Crystals of space group Cm that contain phosphorus, calculated band gaps

The table lists the band gaps of 6 crystals of space group Cm that contain phosphorus, as calculated with PW91 in VASP. The calculations were done on structures that had previously been relaxed with PBE. The mean atomic mass is derived from the formula of each crystal rather than calculated.

| crystal | band gap (eV) | mean atomic mass (u) |
|---|---|---|
| AlInAsP | 1.0 | 61.92 |
| TaNb3As2P2 | 0.0 | 83.93 |
| AlIn5As3P3 | 0.3 | 76.56 |
| AlGa3B2P6 | 0.9 | 36.97 |
| In2AsP | 0.0 | 83.88 |
| Al2AsP | 1.5 | 39.96 |

In general, the mean atomic mass is lower where the band gap is larger. An exception is found for AlInAsP and AlGa3B2P6: the band gap of AlInAsP is larger (1.0 eV against 0.9 eV), yet its mean atomic mass is higher (61.92 u against 36.97 u).